**Minimum direct gap and formation energy calculated for crystals that contain titanium**

We report here the minimum direct gap and formation energy of 11 crystals that contain titanium, as calculated at the PBEsol level in Quantum ESPRESSO. Unlike the other columns, the mean atomic mass is obtained from the formula rather than from the calculations.

```
crystal,structure,mean atomic mass (u),minimum direct gap (eV),formation energy (eV/atom)
CaTi2PbO6,Cmcm,43.90,1.18,-2.81
TiSi3C4,Amm2,22.52,1.61,-0.13
BaTi2PbO6,Fm-3m,53.63,1.90,-2.81
TiGe2SnO6,P4/mmm,40.78,1.93,-1.56
LiLaTi2O6,P4/mmm,33.76,2.20,-3.12
CdTiO3,Pnma,41.65,2.20,-2.32
Ba3HfTi2O9,Cmm2,55.35,2.47,-3.31
Ba2HfTiO6,Fm-3m,59.70,2.47,-3.35
Ba2HfTiO6,P4mm,59.70,2.53,-3.35
Zr3TiO8,Amm2,37.46,2.87,-3.37
TiSi2O6,C2,22.23,4.39,-2.91
```

The highest formation energy in the table is that of TiSi3C4 (−0.13 eV/atom), and the lowest is that of Zr3TiO8 (−3.37 eV/atom). Broadly speaking, the formation energy and the minimum direct gap move in opposite directions: where the former is higher, the latter is usually smaller. This tendency is not without exceptions. TiSi2O6 has a higher formation energy than Ba2HfTiO6 (Fm-3m) (−2.91 eV/atom against −3.35 eV/atom), yet its minimum direct gap is larger (4.39 eV against 2.47 eV). The mean formation energy is −3.34 eV/atom for the 3 crystals that contain hafnium and −2.38 eV/atom for those that do not.